Consider the 16 films that contain oxygen in the table below, whose surface energy and electron affinity have been obtained from PBEsol calculations run in VASP.

```
crystal          crystal structure    film  surface energy (J/m²)  electron affinity (eV)
SnSiO4(100)                 Pmn2_1   7.4 Å                   1.64                     5.9
TiO2(10-11)                 P6_222   3.9 Å                   0.54                     4.8
KLaHf2O6(100)                I-42m   5.7 Å                   1.08                     1.6
ZnSn2O5(001)                  Cmcm   5.1 Å                   1.88                     6.0
ZnO(110)                 rock salt   6.0 Å                   1.54                     5.2
NaYSO(11-20)                  P3m1   8.5 Å                   0.44                     2.0
Cu2O(111)                    Pn-3m   7.4 Å                   0.94                     4.3
MgSnO2(010)                 P2_1/m   3.6 Å                   0.78                     3.0
Y2HfGeO7(010)                   Cm   9.3 Å                   1.24                     2.1
Bi2SeO2(100)                I4/mmm   7.7 Å                   0.58                     3.5
Ba2SnO4(001)                I4/mmm  19.9 Å                   0.52                     1.3
Al2Ga2SiO8(001)               C2/m   7.5 Å                   1.47                     5.1
TeO2(010)               P2_12_12_1   4.9 Å                   0.41                     2.7
Ta2O5(010)                    Pmmn  13.0 Å                   0.75                     4.7
GeSnO4(001)                 P2_1/c   4.9 Å                   1.32                     6.3
InCuO2(11-20)                 P3m1   6.9 Å                   0.66                     4.7
```

- There is a general tendency for the surface energy to be higher in crystals whose electron affinity is larger, even if not every pair follows it.
- A case that runs against it is TiO2(10-11), whose electron affinity of 4.8 eV exceeds the 2.1 eV of Y2HfGeO7(010), while its surface energy of 0.54 J/m² is lower than the value for Y2HfGeO7(010), 1.24 J/m².
- Once more the tendency fails for Bi2SeO2(100) and KLaHf2O6(100). Of the two, Bi2SeO2(100) shows the larger electron affinity, 3.5 eV against 1.6 eV, but Bi2SeO2(100)'s surface energy of 0.58 J/m² is lower than the value of 1.08 J/m² obtained for KLaHf2O6(100).
- The surface energy is highest for ZnSn2O5(001), at 1.88 J/m², and lowest for TeO2(010), at 0.41 J/m².